# Calculated volume per atom, longitudinal speed of sound and bulk modulus of crystals that contain tin

Calculations with GFN1-xTB in tblite were carried out for 14 crystals that contain tin, and the resulting volume per atom, longitudinal speed of sound and bulk modulus are tabulated below. Unlike the other columns, the mean atomic mass is obtained from the formula alone and was not calculated.

| crystal | structure | volume per atom (Å³) | longitudinal speed of sound (km/s) | mean atomic mass (u) | bulk modulus (GPa) |
|---|---|---|---|---|---|
| Si2Ge3Sn | Cmc2_1 | 24.402 | 5.199 | 65.5 | 75.6 |
| Si3Ge5Sn2 | Imm2 | 24.845 | 5.027 | 68.5 | 73.3 |
| TiSi8SnC10 | R3m | 11.467 | 9.605 | 25.6 | 195.2 |
| Si5Sn3 | Cmm2 | 24.535 | 4.983 | 62.1 | 73.1 |
| Si2Ge3Sn | C222_1 | 24.413 | 5.182 | 65.5 | 74.8 |
| SiSn5 | P-3m1 | 31.911 | 3.822 | 103.6 | 58.0 |
| Si2SnN4 | Imma | 9.655 | 8.682 | 33.0 | 214.9 |
| Si5Sn | C2/m | 23.420 | 6.554 | 43.2 | 81.8 |
| Si5Ge3Sn2 | R3m | 24.600 | 5.275 | 59.6 | 71.9 |
| SiGeSn2 | P3m1 | 27.639 | 4.319 | 84.5 | 65.2 |
| Si3Ge3Sn2 | P3m1 | 25.113 | 4.478 | 67.4 | 65.6 |
| Si5Sn2Pb | Cmm2 | 25.643 | 4.537 | 73.1 | 69.2 |
| Si5SnC2 | Amm2 | 16.544 | 6.819 | 35.4 | 114.8 |
| GeSn | Pmma | 28.301 | 4.098 | 95.7 | 66.3 |

On the whole, a higher longitudinal speed of sound is accompanied by a smaller volume per atom, though some exceptions occur. Exceptions do occur. For Si5Ge3Sn2, a longitudinal speed of sound of 5.275 km/s is found together with a volume per atom of 24.600 Å³, and for Si2Ge3Sn (C222_1), a longitudinal speed of sound of 5.182 km/s together with a volume per atom of 24.413 Å³. Thus Si5Ge3Sn2 has the higher longitudinal speed of sound, but its volume per atom is larger.